# Calculated mean nearest-neighbour distance, minimum direct gap and density in crystals that contain tin

Calculations with MS2 in GPAW gave mean nearest-neighbour distance, minimum direct gap and density for 13 crystals that contain tin. The table collects the results. The mean atomic mass is taken from the formula, not from the calculations.

```
crystal                    mean nearest-neighbour distance (Å)  mean atomic mass (u)  minimum direct gap (eV)  density (g/cm³)
Si5Ge3Sn4 (Cm)                                            2.47                  69.4                     0.49            4.329
KSnSb (P6_3mc)                                            3.11                  93.2                     0.68            4.276
Si2GeSn (P-4m2)                                           2.47                  61.9                     0.71            4.259
SnC (zinc blende)                                         2.18                  65.4                     0.79            6.799
KSnAs (P6_3mc)                                            2.91                  77.6                     0.79            4.114
SiSn (P6_3mc)                                             2.60                  73.4                     0.82            4.506
SiSn (zinc blende)                                        2.60                  73.4                     1.33            4.501
KSnP (P6_3mc)                                             2.82                  62.9                     1.42            3.567
BaSnO3 (cubic perovskite)                                 2.24                  60.8                     1.71            7.151
HfSnO3 (cubic perovskite)                                 2.23                  69.0                     1.74            8.235
GeSnSe4 (I-4)                                             2.39                  84.5                     1.91            4.631
SiGe2SnO8 (P-1)                                           1.85                  35.0                     2.22            6.019
HfSnO4 (P-4m2)                                            2.04                  60.2                     2.43            8.924
```

The mean nearest-neighbour distance ranges from 1.85 Å for SiGe2SnO8 to 3.11 Å for KSnSb. A higher density mostly goes with a smaller mean nearest-neighbour distance. This is a tendency, not a strict rule. One exception is HfSnO3. Its density of 8.235 g/cm³ exceeds the 6.019 g/cm³ of SiGe2SnO8. Its mean nearest-neighbour distance, 2.23 Å, is nevertheless larger than the 1.85 Å of SiGe2SnO8. The crystals Si5Ge3Sn4 and KSnSb have nearly the same density, 4.329 g/cm³ and 4.276 g/cm³. Their mean nearest-neighbour distance differs clearly, with 2.47 Å for Si5Ge3Sn4 and 3.11 Å for KSnSb.